The table lists 13 crystals that contain cadmium together with their effective electron mass, minimum direct gap and effective hole mass, as calculated with GLLB-SC in GPAW. For the geometry, we relied on structures relaxed earlier with PBEsol.

| crystal | electron mass (mₑ) | minimum direct gap (eV) | hole mass (mₑ) |
|---|---|---|---|
| Zn2Cd2Te2SeS (Amm2) | 0.1 | 1.227 | 0.2 |
| CdSe (zinc blende) | 0.1 | 1.445 | 0.2 |
| Zn3Cd3SeS5 (P3m1) | 0.2 | 2.387 | 0.4 |
| MgCdHgSe3 (P3m1) | 0.1 | 1.014 | 0.2 |
| MgCd3TeSe3 (P3m1) | 0.1 | 1.597 | 0.4 |
| CdHgSnSe4 (I-4) | 0.1 | 1.052 | 0.2 |
| Mg2Cd4Te3Se3 (P3m1) | 0.1 | 1.375 | 0.3 |
| Mg3CdSeS3 (P3m1) | 0.3 | 3.992 | 0.7 |
| ZnCd6S7 (Cm) | 0.2 | 2.454 | 0.4 |
| AlInCdTe4 (I-4) | 0.4 | 2.087 | 0.3 |
| MgCd2HgTe4 (Cm) | 0.1 | 1.497 | 0.2 |
| CdCO3 (R-3c) | 0.6 | 5.987 | 1.7 |
| ZnCdSeS (R3m) | 0.1 | 2.272 | 0.3 |

CdCO3 comes out on top for minimum direct gap with 5.987 eV, while MgCdHgSe3 sits at the bottom with 1.014 eV. On the whole, the minimum direct gap follows the effective hole mass upward, although some crystals may not fit the trend. A case that breaks the pattern is MgCd3TeSe3 next to ZnCdSeS. Its effective hole mass is larger, 0.4 mₑ compared with 0.3 mₑ, and still its minimum direct gap is smaller, 1.597 eV compared with 2.272 eV. Averaged over the 3 crystals that contain mercury, the minimum direct gap is 1.188 eV. The other crystals average 2.482 eV.